A table of density and lattice parameter a for crystals of space group P3m1 that contain sulfur

The following density and lattice parameter a of 10 crystals of space group P3m1 that contain sulfur were calculated with the chgnet package at the CHGNet 0.3.0 level. The mean atomic mass is listed for reference. It was not computed. It is fixed by the formula.

| crystal | density (g/cm³) | mean atomic mass (u) | a (Å) |
|---|---|---|---|
| CdZnS2 | 4.34 | 60.48 | 3.98 |
| ZnHgSeS | 6.25 | 94.25 | 4.03 |
| Zn4SeS3 | 4.31 | 54.58 | 3.89 |
| MgZnS2 | 2.95 | 38.45 | 3.92 |
| Zn2Hg2Te2SeS | 6.38 | 112.27 | 4.33 |
| MgZnSeS | 3.56 | 50.18 | 4.01 |
| Cd2HgSeS2 | 5.69 | 94.75 | 4.26 |
| CdHgS2 | 5.88 | 94.28 | 4.20 |
| ZnCdHgS3 | 5.38 | 79.09 | 4.06 |
| ZnCdSeS | 4.81 | 72.21 | 4.11 |

Now compare mean atomic mass and lattice parameter a. Crystals with a higher mean atomic mass mostly have a larger lattice parameter a as well. This is a tendency, not a strict rule. The trend does not hold for every pair. Compare ZnHgSeS with ZnCdSeS. The mean atomic mass of ZnHgSeS is 94.25 u, that of ZnCdSeS is 72.21 u. But the lattice parameter a of ZnHgSeS is smaller, at 4.03 Å against 4.11 Å. In this set, Zn2Hg2Te2SeS has the largest lattice parameter a: 4.33 Å. Zn4SeS3 lies at the other end, with 3.89 Å. The mean lattice parameter a is 4.18 Å for the 5 crystals that contain mercury. It is 3.98 Å for the others in the table.